Calculated values of elastic constant C33 and Debye temperature are given below for 8 crystals that contain zirconium. All calculations used PET-OMAD-S and were run in UPET.

<table>
<tr><th>crystal</th><th>structure</th><th>C33 (GPa)</th><th>elastic Debye temperature (K)</th></tr>
<tr><td>ZrMoN2</td><td>P3m1</td><td>601.05</td><td>647.9</td></tr>
<tr><td>ZrCO4</td><td>I4_1/amd</td><td>572.29</td><td>763.3</td></tr>
<tr><td>ZrN</td><td>NiAs type</td><td>493.15</td><td>574.3</td></tr>
<tr><td>Zr2NbC2N</td><td>P-3m1</td><td>415.76</td><td>662.7</td></tr>
<tr><td>ZrMoN2</td><td>R-3m</td><td>405.26</td><td>481.1</td></tr>
<tr><td>ZrFe2Si2</td><td>I4/mmm</td><td>277.04</td><td>504.0</td></tr>
<tr><td>ZrNb3Al2C2</td><td>P3m1</td><td>271.41</td><td>538.2</td></tr>
<tr><td>Zr3Nb2Al3</td><td>P6_3/mcm</td><td>165.15</td><td>342.5</td></tr>
</table>

At the top of the range for elastic constant C33 is ZrMoN2 (P3m1), with 601.05 GPa. At the bottom is Zr3Nb2Al3, with 165.15 GPa. On the whole, crystals with a higher elastic constant C33 also have a higher Debye temperature. ZrMoN2 (R-3m) and ZrNb3Al2C2 are an exception: the elastic constant C33 of ZrMoN2 (R-3m) is higher (405.26 GPa against 271.41 GPa), but its Debye temperature of 481.1 K is lower than that of ZrNb3Al2C2 (538.2 K).